# Overview of density, elastic constant C44 and elastic constant C12 in crystals of three elements

For 10 crystals of three elements, the density, elastic constant C44 and elastic constant C12 were calculated with PET-OMAD-S using UPET, and the results are given below.

```
crystal   structure  density (g/cm³)  C44 (GPa)  C12 (GPa)
Li3MgCd4      P-4m2             5.58         45       3.06
Mg4PI5        P-62m             3.72         14      25.55
Ga5AsP4       I-4m2             4.41         57      28.16
LuTlS2         R-3m             7.73         28      36.47
Ga7AsN6         R3m             6.08         48      88.51
WMoB4          R-3m             9.89        217     132.00
AlPtW6         Pm-3            17.92         99     142.72
ZrHf3Mo8        R3m            10.96         42     151.22
Al6RhIr       P-6m2             6.65         36     151.55
Ta2Al5Pt     P4/mmm             9.11         72     154.88
```

Of all entries, AlPtW6 has the highest density, 17.92 g/cm³, and Mg4PI5 the lowest, 3.72 g/cm³. Most crystals with a higher elastic constant C12 also show a higher density, although the pattern is not strict. Compare Al6RhIr and WMoB4: the elastic constant C12 is 151.55 GPa for Al6RhIr and 132.00 GPa for WMoB4, yet the density of Al6RhIr, 6.65 g/cm³, is lower than that of WMoB4, 9.89 g/cm³. The tendency also fails for Ta2Al5Pt relative to AlPtW6: despite a higher elastic constant C12 (154.88 GPa against 142.72 GPa), Ta2Al5Pt shows a lower density, namely 9.11 g/cm³ against 17.92 g/cm³.